**Films that contain platinum: work function, density of states near the Fermi level and surface energy**

Below are 9 films that contain platinum, each with its work function, density of states near the Fermi level and surface energy as calculated with PBE in CP2K.

| crystal | crystal structure | film | work function (eV) | DOS within 0.2 eV of the Fermi level (states/eV per atom) | surface energy (J/m²) |
|---|---|---|---|---|---|
| Pd3Pt2(001) | Immm | 13.9 Å | 4.86 | 2.1 | 1.641 |
| ZnPt3(111) | Cu3Au type | 4.5 Å | 5.35 | 1.1 | 1.530 |
| CoPtGe2(100) | Pmn2_1 | 7.2 Å | 4.58 | 0.8 | 1.453 |
| PtGe(100) | Pnma | 11.7 Å | 4.83 | 0.3 | 1.316 |
| PdPtSi(110) | half-Heusler | 6.1 Å | 4.90 | 0.2 | 1.217 |
| ZrPtGe2(100) | Pmn2_1 | 6.2 Å | 4.32 | 0.5 | 1.120 |
| LaInPt(10-10) | P-62m | 13.4 Å | 2.95 | 0.8 | 1.070 |
| Y2ZnPt(110) | P4/mmm | 5.0 Å | 3.33 | 0.9 | 1.043 |
| BaPtSb(11-20) | P-6m2 | 11.5 Å | 3.50 | 0.7 | 0.661 |

Crystals with a higher surface energy mostly have a larger work function too. PdPtSi(110) and CoPtGe2(100) are one counterexample. The surface energy of CoPtGe2(100) (1.453 J/m²) is higher than that of PdPtSi(110) (1.217 J/m²), but the work function of CoPtGe2(100) (4.58 eV) is smaller than that of PdPtSi(110) (4.90 eV). A further exception is LaInPt(10-10) compared with BaPtSb(11-20). By surface energy, LaInPt(10-10) comes out ahead with 1.070 J/m² against 0.661 J/m². Its work function is nonetheless smaller, 2.95 eV against 3.50 eV. The surface energy ranges from 0.661 J/m² for BaPtSb(11-20) up to 1.641 J/m² for Pd3Pt2(001).